Substitution energy, distance to the site's neighbours and change in volume per atom of point defects in crystals that contain arsenic

The table lists 12 point defects in crystals that contain arsenic with their substitution energy, distance to the site's neighbours and change in volume per atom. We calculate all values with PBEsol in the unnamed plane-wave code.

| crystal | crystal structure | defect | substitution energy (eV) | mean distance to neighbours (Å) | change in volume (%) |
|---|---|---|---|---|---|
| Sb3AsTe2Se3S | Cm | Ti-doped, cell of 30 atoms | -1.452 | 2.65 | -2.869 |
| NbAsP | C2/m | O-doped, cell of 36 atoms | -0.413 | 1.75 | -1.359 |
| CaFe2As2 | I4/mmm | Ru-doped, cell of 25 atoms | 0.027 | 2.37 | 1.321 |
| Al3In3SbAs3P2 | P31m | Ga-doped, cell of 36 atoms | 0.295 | 2.49 | -0.036 |
| V3As2Se3 | P-62m | Si-doped, cell of 24 atoms | 0.536 | 2.68 | -0.879 |
| ZnSnAs2 | I-42d | Pb-doped, cell of 32 atoms | 0.673 | 2.70 | 0.651 |
| Al2Ga4As5N | Pm | Sn-doped, cell of 24 atoms | 0.940 | 2.57 | 2.405 |
| Al2In3As5 | R3m | Hg-doped, cell of 40 atoms | 0.986 | 2.59 | -0.258 |
| AlGa2SbAs2 | P3m1 | Sn-doped, cell of 24 atoms | 1.100 | 2.72 | 2.809 |
| AlInAsP | Pmm2 | Te-doped, cell of 32 atoms | 1.119 | 2.78 | 2.239 |
| Al4Ga2Sb5As | P3m1 | Si-doped, cell of 48 atoms | 1.188 | 2.62 | 0.126 |
| Li3AsO4 | Pmn2_1 | Cl-doped, cell of 32 atoms | 3.328 | 2.32 | 5.495 |

Crystals with a higher substitution energy mostly have a larger change in volume per atom as well. An exception is Hg-doped Al2In3As5 against Ru-doped CaFe2As2: Hg-doped Al2In3As5 has the higher substitution energy of the two (0.986 eV against 0.027 eV), yet its change in volume per atom of -0.258 % is smaller than that of Ru-doped CaFe2As2 (1.321 %). The substitution energy ranges from -1.452 eV for Ti-doped Sb3AsTe2Se3S to 3.328 eV for Cl-doped Li3AsO4. Here the defects are neutral. We give their energies for atoms exchanged with the pure elements.